The mean nearest-neighbour distance and surface energy in this table came from SevenNet-l3i5 calculations run in SevenNet 0.13.0, one for each of the 11 films that contain aluminium.

```
crystal           crystal structure    film  mean nearest-neighbour distance (Å)  surface energy (J/m²)
AlMo3(010)                     Immm   8.8 Å                               2.6628                    2.3
AlPt(110)                 CsCl type  13.0 Å                               2.6080                    0.8
AlCu(110)                    P4/mmm  10.0 Å                               2.5713                    1.2
TiAlCu2(110)                Heusler   8.4 Å                               2.5613                    1.6
Al2CuIr(110)                   Cmme   6.5 Å                               2.5178                    1.2
Al3Ni(11-20)                   R-3m   8.6 Å                               2.4837                    1.2
Cr2Al(110)                   I4/mmm   4.1 Å                               2.3563                    2.4
Sc3AlInN5(110)                 I4mm   4.4 Å                               2.0905                    0.8
Al2InAsN2(11-20)               P3m1   8.7 Å                               2.0079                    0.4
Mn2AlB2(100)                   Cmmm   8.7 Å                               2.0031                    2.7
MgAlInO4(11-20)                 R3m   8.3 Å                               1.9278                    1.1
```

The surface energies and mean nearest-neighbour distances in the table did not line up in any clear way.